Calculated ionisation energy, minimum direct gap and surface energy of films that contain arsenic

For 21 films that contain arsenic, the ionisation energy, minimum direct gap and surface energy were calculated with PBEsol, using VASP. The table collects the results.

| crystal | crystal structure | film | ionisation energy (eV) | minimum direct gap (eV) | surface energy (J/m²) |
|---|---|---|---|---|---|
| GaAs(10-10) | wurtzite | 13.9 Å | 4.9 | 0.785 | 0.59 |
| In5As3N2(11-20) | R3m | 7.9 Å | 4.9 | 0.458 | 0.33 |
| BAs(110) | zinc blende | 21.9 Å | 5.1 | 1.391 | 1.70 |
| Cd2AsCl(11-20) | P3m1 | 8.8 Å | 5.2 | 0.686 | 0.15 |
| AlGaInAs3(010) | Imm2 | 4.1 Å | 5.2 | 1.335 | 0.56 |
| Ga6As5P(010) | Cm | 6.0 Å | 5.1 | 0.591 | 0.75 |
| RbAsF6(11-20) | R-3 | 7.6 Å | 9.5 | 5.387 | 0.07 |
| Al3Ga2As3P2(100) | Imm2 | 4.0 Å | 5.5 | 1.738 | 0.67 |
| Sb4AsPS4(010) | Cm | 5.9 Å | 5.2 | 0.534 | 0.60 |
| GaInAsP(010) | Cm | 8.1 Å | 5.1 | 1.303 | 0.64 |
| Sr3As4(010) | Fdd2 | 8.9 Å | 3.3 | 0.732 | 0.55 |
| K5Sr2As3(100) | I4/mmm | 10.8 Å | 2.5 | 0.230 | 0.38 |
| InAs(110) | zinc blende | 19.4 Å | 4.8 | 0.335 | 0.55 |
| BeSiAs2(110) | I-42d | 7.5 Å | 5.2 | 0.959 | 1.00 |
| Al2Ga2SbAsP2(010) | Cm | 4.0 Å | 5.5 | 1.805 | 0.59 |
| AlGaIn2As3P(010) | Cm | 4.1 Å | 5.3 | 1.847 | 0.55 |
| Al4SbAs2P(010) | Cm | 8.1 Å | 5.3 | 1.221 | 0.72 |
| Ga3In2As5(100) | C2 | 18.5 Å | 4.8 | 0.840 | 0.82 |
| AlGa2As2P(010) | Imm2 | 11.9 Å | 5.2 | 1.415 | 0.67 |
| Al4Sb3As(010) | Cm | 8.6 Å | 5.0 | 1.089 | 0.63 |
| Hg2AsI(11-20) | R3m | 9.0 Å | 5.2 | 1.290 | 0.10 |

In general, the ionisation energy is higher where the minimum direct gap is larger, though not in every case. The tendency does not hold for Al4Sb3As(010) and Sb4AsPS4(010). The minimum direct gap of Al4Sb3As(010) is larger (1.089 eV against 0.534 eV), but its ionisation energy is lower (5.0 eV against 5.2 eV). Of all entries, RbAsF6(11-20) shows the largest minimum direct gap and K5Sr2As3(100) the smallest minimum direct gap.